The table below collects the maximum gap near the Fermi level, change in volume per atom and maximum atomic spin moment of 9 point defects in crystals that contain titanium, all of which were calculated with PBEsol in VASP.

| crystal | crystal structure | defect | max. gap near the Fermi level (eV) | change in volume (%) | max. spin moment of an atom (μB) |
|---|---|---|---|---|---|
| ZrTiPb2O6 | I4mm | 8.33% N | 1.7 | 0.8 | 0.427 |
| Ba2TiMnO6 | Fm-3m | Pb-doped, cell of 40 atoms | 0.9 | -0.6 | 2.577 |
| ZrTi2Pb3O9 | Pm | 5.56% N | 1.7 | 0.2 | 0.357 |
| HfTiO4 | Cm | 25% Nb | 3.2 | 1.8 | 0.328 |
| HfTiAl4O10 | Amm2 | 5% N | 2.8 | 0.3 | 0.423 |
| KLaTi2O6 | P4/mmm | N-doped, cell of 40 atoms | 1.4 | 0.6 | 0.390 |
| CdTiO3 | R-3 | 16.7% N | 2.0 | 1.6 | 0.471 |
| BaTiB2O6 | R-3 | V-doped, cell of 40 atoms | 1.6 | -0.6 | 0.937 |
| TiO2 | I4_1/amd | Al-doped, +2.4% biaxial strain in the (001) plane, cell of 24 atoms | 3.2 | -1.4 | 0.109 |

The maximum gap near the Fermi level and the maximum atomic spin moment tend to run in opposite directions here: a larger maximum gap near the Fermi level usually goes together with a smaller maximum atomic spin moment. CdTiO3 with 16.7% N runs against this tendency: its maximum gap near the Fermi level of 2.0 eV is larger than that of N-doped KLaTi2O6 (1.4 eV), yet its maximum atomic spin moment, 0.471 μB, is larger than the 0.390 μB found for N-doped KLaTi2O6. A further exception is found for HfTiAl4O10 with 5% N and ZrTi2Pb3O9 with 5.56% N. Of the two, HfTiAl4O10 with 5% N has the larger maximum gap near the Fermi level (2.8 eV against 1.7 eV), yet its maximum atomic spin moment of 0.423 μB is larger than the 0.357 μB of ZrTi2Pb3O9 with 5.56% N. The largest maximum atomic spin moment in the table is found for Pb-doped Ba2TiMnO6, namely 2.577 μB, and the smallest for Al-doped TiO2, namely 0.109 μB.